### Computed minimum direct gap and Poisson's ratio for crystals that contain selenium

For 9 crystals that contain selenium, the table gives minimum direct gap and Poisson's ratio as calculated with r2SCAN+D3(BJ) in the unnamed plane-wave code. The mean atomic mass needs no calculation of the crystal, since the formula fixes it.

```
crystal	structure	mean atomic mass (u)	minimum direct gap (eV)	Poisson's ratio
Ga2TeSe	R3m	86.50	0.92	0.23
ZrSe2	P2_1/c	83.06	1.01	0.26
ZrSe2	Pca2_1	83.06	1.10	0.30
ZrSe2	CdI2 type	83.06	1.34	0.22
WSe2	P6_3/mmc	113.93	1.61	0.20
PH2SeC8F3	P-1	17.67	1.68	0.28
H16Se2C11	P-1	10.56	1.68	0.33
Al4TeSeS2	P3m1	47.33	1.76	0.24
H6Se4C13	P-1	20.79	1.87	0.32
```

H16Se2C11 shows the highest Poisson's ratio here (0.33), WSe2 the lowest (0.20). On the whole, the crystals with a higher Poisson's ratio are those with a lower mean atomic mass, with some exceptions. Against the trend, the mean atomic mass of ZrSe2 (Pca2_1) (83.06 u) is higher than that of Al4TeSeS2 (47.33 u), even though the Poisson's ratio of ZrSe2 (Pca2_1) is higher, 0.30 against 0.24. Taking the 3 crystals that contain carbon as one group, their mean Poisson's ratio is 0.31, against 0.24 for the rest.